**Mercury vacancies in crystals that contain selenium: defect formation energy and maximum shift of a host atom**

Each of the 7 mercury vacancies in crystals that contain selenium below appears with its defect formation energy and maximum shift of a host atom. The values come from calculations with PBE in the unnamed plane-wave code.

```
crystal       crystal structure                                      defect  defect formation energy (eV)  max. shift of a host atom (Å)
Cd2Hg3Te3Se2                 Cm  Hg vacancy (site 3 of 3), cell of 29 atoms                         1.768                          0.310
ZnHgSiSe4                   I-4                Hg vacancy, cell of 34 atoms                         2.214                          0.331
CdHgSeS                    P3m1                Hg vacancy, cell of 35 atoms                         2.086                          0.270
Hg6TeSe5                   P3m1  Hg vacancy (site 5 of 6), cell of 35 atoms                         1.999                          0.244
CdHgTeSe                   P3m1                Hg vacancy, cell of 35 atoms                         1.926                          0.285
Hg4GeSnSe8                   C2  Hg vacancy (site 3 of 3), cell of 27 atoms                         1.298                          1.220
AlInHgSe2S2                  C2                Hg vacancy, cell of 34 atoms                         2.572                          0.331
```

The defect formation energy varies from crystal to crystal without any evident link to the maximum shift of a host atom. The Hg vacancy in AlInHgSe2S2 has the highest defect formation energy in the table, 2.572 eV, and the Hg vacancy in Hg4GeSnSe8 the lowest, 1.298 eV.

All defects here are neutral. Their energies assume that atoms are exchanged with the pure elements.